# Fermi velocity and mean nearest-neighbour distance in a set of elemental crystals

The 10 elemental crystals in the table below are compared by their Fermi velocity and mean nearest-neighbour distance, which were computed with VASP at the TPSS level.

| crystal | structure | mean Fermi velocity (×10⁵ m/s) | mean nearest-neighbour distance (Å) |
|---|---|---|---|
| Sn | I4/mmm | 15.08 | 3.29 |
| Sn | bcc | 14.82 | 3.27 |
| Au | bcc | 14.12 | 2.83 |
| Li | bcc | 8.57 | 2.99 |
| K | bcc | 8.02 | 4.64 |
| Mo | bcc | 7.96 | 2.73 |
| Ta | fcc | 5.79 | 2.97 |
| Nb | bcc | 5.66 | 2.85 |
| Rh | I4/mmm | 5.29 | 2.66 |
| Sr | bcc | 2.75 | 4.12 |

For these crystals, the mean nearest-neighbour distance and the Fermi velocity vary without any clear connection to each other. With a mean nearest-neighbour distance of 2.83 Å, Au is very close to Nb at 2.85 Å, yet the Fermi velocity of Au is 14.12 ×10⁵ m/s compared with 5.66 ×10⁵ m/s for Nb.